This table holds 12 films that contain chlorine. The ionisation energy and minimum direct gap shown for each were calculated with PBE+D3(BJ) in GPAW 26.7.0. For the structures themselves I relied on a prior relaxation with PBEsol.

```
crystal,crystal structure,film,ionisation energy (eV),minimum direct gap (eV)
Li2HCl(10-10),R-3m,6.7 Å,4.48,3.2
Sb2PClO(100),P4/nmm,7.8 Å,4.52,0.6
Cu2BrCl(010),Pmc2_1,19.8 Å,5.01,0.9
CsCl(110),CsCl type,5.7 Å,5.45,4.4
K2BrCl(11-20),R-3m,6.8 Å,5.50,3.9
Cd2AsCl(11-20),R3m,4.4 Å,5.54,2.2
Mg3H2I2Cl2(100),–,"7 Å, I at the surface",5.67,2.5
RbKCl2(11-20),R-3m,4.5 Å,5.96,4.6
Ca2BrCl3(11-20),P-6m2,11.8 Å,6.09,4.1
Mg3H2Cl2F2(100),–,"7 Å, F at the surface",6.75,4.7
Mg3H2Br2Cl2(100),–,"7 Å, Br at the surface",7.32,4.3
Mg3H2Cl4(100),–,"7 Å, Cl at the surface",7.59,4.5
```

As a rule, where the minimum direct gap is larger, the ionisation energy is higher too. Among the exceptions I count CsCl(110) and Mg3H2I2Cl2(100). Here the crystal with the larger minimum direct gap, CsCl(110) (4.4 eV against 2.5 eV), has the lower ionisation energy (5.45 eV against 5.67 eV).